# Calculated distance to the site's neighbours and substitution energy for antimony-doped crystals that contain carbon

For 8 antimony-doped crystals that contain carbon, the distance to the site's neighbours and substitution energy were computed at the PBEsol level with VASP 6.6.1. The values are given in the table.

```
crystal    crystal structure                                                               defect  mean distance to neighbours (Å)  substitution energy (eV)
Hf2SnC              P6_3/mmc                                           Sb-doped, cell of 32 atoms                           3.1676                      0.15
In2TeC                   R3m                                           Sb-doped, cell of 28 atoms                           2.8182                      0.85
Si3GeSnC3               P3m1                                           Sb-doped, cell of 32 atoms                           2.7001                      1.07
FeSe3C                  R-3c                                           Sb-doped, cell of 30 atoms                           2.5765                     −1.02
SiSnC                   P3m1                                           Sb-doped, cell of 24 atoms                           2.1941                      1.32
SiC                       Cm                                           Sb-doped, cell of 32 atoms                           2.1823                      4.04
NbSiC2                  P3m1                                           Sb-doped, cell of 32 atoms                           2.1357                      3.18
C                    diamond  Sb-doped, +0.5% biaxial strain in the (111) plane, cell of 32 atoms                           1.9180                     15.01
```

Of the crystals listed, Sb-doped Hf2SnC had the largest distance to the site's neighbours (3.1676 Å) and Sb-doped C the smallest (1.9180 Å). The distance to the site's neighbours tended to fall as the substitution energy rose. The tendency did not hold for Sb-doped In2TeC compared with Sb-doped FeSe3C: with a higher substitution energy (0.85 eV against −1.02 eV), Sb-doped In2TeC had a larger distance to the site's neighbours, 2.8182 Å against 2.5765 Å. The mean distance to the site's neighbours was 2.6873 Å among the 3 crystals that contain tin and 2.3261 Å among the others.

Only neutral defects were considered, with energies referenced to atoms exchanged with the pure elements.